**Data for films with (001) faces: density of states near the Fermi level and work function**

I used Quantum ESPRESSO 7.5 with PBE to calculate the density of states near the Fermi level and work function of 13 films with (001) faces. The table collects the results.

| crystal | crystal structure | film | DOS within 0.2 eV of the Fermi level (states/eV per atom) | work function (eV) |
|---|---|---|---|---|
| Ta2Mo(001) | Fmmm | 6.8 Å | 1.171 | 4.7 |
| Cu2Ru3(001) | – | 10 Å, Cu at the surface | 1.367 | 4.4 |
| CuF2(001) | P2_1/c | 11.7 Å | 0.711 | 7.2 |
| CoSb2(001) | P2_1/c | 11.7 Å | 0.634 | 4.5 |
| NbMo2As3(001) | – | 10 Å, Nb at the surface | 0.798 | 3.1 |
| PtSi(001) | Pnma | 6.0 Å | 0.538 | 4.7 |
| Pt(001) | fcc | 13.9 Å | 1.974 | 5.7 |
| CuAsS(001) | Pnma | 10.9 Å | 0.431 | 4.9 |
| AlCo2Cu2(001) | I4/mmm | 14.6 Å | 1.132 | 4.5 |
| AlAs(001) | rock salt | 10.6 Å | 0.371 | 4.7 |
| IrSi(001) | Pnma | 12.6 Å | 0.480 | 4.8 |
| Co2MoB4(001) | Immm | 6.2 Å | 0.644 | 5.1 |
| PdSi(001) | Pnma | 12.3 Å | 0.425 | 4.6 |

No crystal here has a work function above that of CuF2(001) (7.2 eV) or below that of NbMo2As3(001) (3.1 eV). I see no clear relation between the density of states near the Fermi level and the work function in this table.